### A look at net spin moment per atom and Fermi velocity in crystals that contain cobalt

None of the values below were measured. The net spin moment per atom and Fermi velocity of these 7 crystals that contain cobalt were calculated with BEEF-vdW in VASP 6.6.1.

| crystal | structure | net moment per atom (μB) | mean Fermi velocity (×10⁵ m/s) |
|---|---|---|---|
| FeCo | CsCl type | 2.264 | 3.719 |
| CoPt3 | Cu3Au type | 0.775 | 3.078 |
| Fe2CoSi | F-43m | 1.246 | 4.065 |
| VCo2 | Immm | 0.523 | 2.365 |
| InFeCo2 | Heusler | 1.286 | 4.692 |
| GaFeCo2 | Heusler | 1.256 | 6.023 |
| CoNi | WC type | 1.172 | 3.012 |

- FeCo tops the list for net spin moment per atom with 2.264 μB, while VCo2 comes last with 0.523 μB.
- Where the net spin moment per atom is larger, the Fermi velocity is mostly higher too.
- Not every pair fits. With a net spin moment per atom of 2.264 μB, FeCo is ahead of GaFeCo2 at 1.256 μB, but its Fermi velocity of 3.719 ×10⁵ m/s is lower than the 6.023 ×10⁵ m/s of GaFeCo2.
- Although Fe2CoSi and GaFeCo2 share nearly the same net spin moment per atom (1.246 μB and 1.256 μB), they differ clearly in Fermi velocity, with 4.065 ×10⁵ m/s and 6.023 ×10⁵ m/s.